The values of densities of states near the Fermi level shown here for 15 crystals of three elements come from SCAN calculations carried out in VASP 6.6.1. Structures were not relaxed in these runs but taken from a prior relaxation with r2SCAN. The column for mean atomic mass is derived from the formula alone and is not a calculated result.

| crystal | DOS within 0.2 eV of the Fermi level (states/eV per atom) | mean atomic mass (u) |
|---|---|---|
| YPtSn (half-Heusler) | 0.940 | 134 |
| Rh3Pb2Se2 (R-3m) | 0.409 | 126 |
| K2TaI6 (Fm-3m) | 0.941 | 113 |
| SrCuSb (P6_3/mmc) | 0.052 | 91 |
| PdPtSi2 (P2_1/m) | 0.232 | 89 |
| Nb2SbC (P6_3/mmc) | 0.520 | 80 |
| ZrHfN2 (Pmmn) | 0.254 | 74 |
| Nb2AsC (P6_3/mmc) | 0.329 | 68 |
| Nb2PC (P6_3/mmc) | 0.308 | 57 |
| Zr2SiC (Pmmn) | 0.229 | 56 |
| Ti2CdC (P6_3/mmc) | 0.510 | 55 |
| Zr5CN4 (I4/m) | 0.288 | 52 |
| Ti4AlSi3 (I4/mmm) | 0.501 | 38 |
| Ti2AlC (P6_3/mmc) | 0.331 | 34 |
| Ti2CrN3 (P-3m1) | 0.360 | 32 |

The table shows no clear relationship between the mean atomic mass and the density of states near the Fermi level. The density of states near the Fermi level is highest for K2TaI6 and lowest for SrCuSb, at 0.941 states/eV per atom and 0.052 states/eV per atom respectively.